Density of states near the Fermi level and substitution energy of ruthenium-doped crystals

Below are 8 ruthenium-doped crystals with their density of states near the Fermi level and substitution energy. All values were calculated with PBEsol using VASP 6.6.1.

| crystal | crystal structure | defect | DOS within 0.4 eV of the Fermi level (states/eV per atom) | substitution energy (eV) |
|---|---|---|---|---|
| Ta5NbN6 | Cm | Ru-doped, cell of 24 atoms | 0.231 | 4.5 |
| ZrCo2Si2 | I4/mmm | Ru-doped, cell of 25 atoms | 0.558 | 0.3 |
| Co3PdSi4 | R3 | Ru-doped, cell of 32 atoms | 0.321 | -0.2 |
| MnCoB4 | Pmm2 | Ru-doped, cell of 24 atoms | 0.304 | -0.1 |
| MnBe2Co | Heusler | Ru-doped, cell of 32 atoms | 0.474 | 0.4 |
| Fe | hcp | Ru-doped, cell of 36 atoms | 1.290 | 0.3 |
| In5P3N2 | R3m | Ru-doped, cell of 30 atoms | 0.139 | 0.2 |
| FeGe | P2_13 | Ru-doped, cell of 32 atoms | 0.830 | -0.1 |

The data show no evident relation between the density of states near the Fermi level and the substitution energy.

Only neutral defects are considered, with atoms exchanged with the pure elements.